## Calculated formation energy, volume per atom and density for crystals that contain lead

None of the values in this table are measured. The formation energy, volume per atom and density of these 9 crystals that contain lead come from rev-vdW-DF2 calculations carried out in VASP. Unlike the other columns, the mean atomic mass needs no calculation, since the formula alone fixes it.

| crystal | formation energy (eV/atom) | volume per atom (Å³) | density (g/cm³) | mean atomic mass (u) |
|---|---|---|---|---|
| ZrSn2Pb3O9 (P4mm) | -1.9426 | 14.2 | 8.522 | 72.95 |
| GePbO2 (Pc) | -1.3384 | 17.8 | 7.291 | 77.96 |
| PbC2O4 (P-1) | -1.3248 | 13.2 | 5.319 | 42.17 |
| Pb3SeO6 (Cmcm) | -1.1050 | 19.4 | 6.830 | 79.66 |
| Pb2Sb2O5 (P-3m1) | -1.0591 | 16.6 | 8.182 | 81.99 |
| CdPbS2 (Amm2) | -0.4975 | 23.9 | 6.670 | 95.93 |
| Si4GePb2C5 (P3m1) | 0.3473 | 14.5 | 6.277 | 54.95 |
| NiPb2N2 (I4/mmm) | 0.5407 | 17.4 | 9.550 | 100.22 |
| Hf4Ge3Pb4C5 (P3m1) | 0.6305 | 20.9 | 9.034 | 113.79 |

- As a rule, the crystals with a higher density also have a higher mean atomic mass, though the rule is not strict.
- A counterexample is ZrSn2Pb3O9, which has a higher density than CdPbS2 (8.522 g/cm³ against 6.670 g/cm³) and still a mean atomic mass that is lower (72.95 u against 95.93 u).
- Why is CdPbS2 less dense than ZrSn2Pb3O9 when its atoms are heavier? Its atoms occupy more space (23.9 Å³ against 14.2 Å³ per atom). With density given by mean atomic mass over volume per atom, this difference in volume decides the comparison.
- Of all the crystals listed, NiPb2N2 has the highest density (9.550 g/cm³) and PbC2O4 the lowest (5.319 g/cm³).